Calculated values of ionisation energy, band gap and electron affinity for 20 films that contain chlorine follow. Method: PBEsol, program: GPAW.

```
crystal	crystal structure	film	ionisation energy (eV)	band gap (eV)	electron affinity (eV)
Ag5Br2Cl3(100)	Immm	5.9 Å	5.373	0.52	4.9
AgCl(10-10)	wurtzite	14.5 Å	6.369	1.39	5.0
Mg2PCl(11-20)	P-6m2	6.7 Å	4.925	1.59	3.3
Na2MnCl4(010)	Pbam	11.7 Å	5.224	1.84	3.4
Rb2TiCl6(111)	Fm-3m	17.1 Å	6.630	2.17	4.5
Cs2TeCl6(111)	Fm-3m	18.1 Å	6.015	2.62	3.4
PbCl2(100)	Pnma	15.1 Å	5.729	2.81	2.9
CsAgCl2(001)	Cmcm	5.5 Å	5.442	2.86	2.6
Na2HCl(11-20)	R-3m	5.6 Å	4.562	3.02	1.5
Li2AgCl3(010)	Immm	5.2 Å	5.984	3.10	2.9
BaHCl(100)	P4/nmm	10.9 Å	4.571	3.30	1.3
Rb2CaH3Cl(001)	–	15 Å, Cl at the surface	5.118	3.37	1.7
CsTlCl2(001)	–	14 Å, Tl at the surface	6.167	3.38	2.8
CsKCl2(110)	–	9 Å, Cs at the surface	4.861	3.99	0.9
KCl(110)	CsCl type	13.2 Å	5.558	4.37	1.2
CaCl2(110)	fluorite	11.7 Å	6.175	4.38	1.8
BaCl2(10-10)	P-62m	20.8 Å	6.837	4.49	2.4
Na5Br2Cl3(100)	C2/m	4.5 Å	6.535	4.67	1.9
CsCl(001)	rock salt	10.3 Å	5.834	4.73	1.1
NaLiCl2(110)	P4/mmm	13.4 Å	6.702	5.34	1.4
```

Crystals with a larger electron affinity mostly have a smaller band gap. Counterexample: BaCl2(10-10), electron affinity 2.4 eV, band gap 4.49 eV, against BaHCl(100), electron affinity 1.3 eV, band gap 3.30 eV. The electron affinity is larger for BaCl2(10-10), the band gap larger.